Below are 6 point defects in crystals that contain selenium with their density of states near the Fermi level, outward shift of the neighbours and defect formation energy. All values were calculated with r2SCAN in the unnamed plane-wave code.

```
crystal    crystal structure                                                       defect  DOS within 0.4 eV of the Fermi level (states/eV per atom)  mean outward shift of neighbours (Å)  defect formation energy (eV)
PtTeSe                  P3m1                          Se-on-Pt antisite, cell of 27 atoms                                                        0.3                                   0.2                         1.871
ZrHfTaSe6                  –  Se vacancy (next to 1 Hf and 2 Zr), sheet, cell of 26 atoms                                                        0.4                                   0.4                         3.018
NiSbSe                 P2_13                          Se-on-Ni antisite, cell of 24 atoms                                                        0.4                                   0.3                         1.804
Cu3SbSe4               I-42m                          Cu-on-Sb antisite, cell of 32 atoms                                                        0.5                                  −0.2                         0.374
ThSbSe                P4/nmm                                 Se vacancy, cell of 23 atoms                                                        0.5                                   0.0                         4.597
KNi2Se2               I4/mmm                                  K vacancy, cell of 24 atoms                                                        1.1                                   0.0                         1.888
```

Of all the crystals here, the Se vacancy in ZrHfTaSe6 has the largest outward shift of the neighbours (0.4 Å) and the Cu-on-Sb antisite in Cu3SbSe4 the smallest (−0.2 Å). In most cases a higher density of states near the Fermi level goes with a smaller outward shift of the neighbours, although there are exceptions. The Se vacancy in ZrHfTaSe6 goes against this: its density of states near the Fermi level is higher than that of the Se-on-Pt antisite in PtTeSe (0.4 states/eV per atom against 0.3 states/eV per atom), yet its outward shift of the neighbours is larger (0.4 Å against 0.2 Å).

All defects here are neutral, with energies given for exchange of atoms with the pure elements.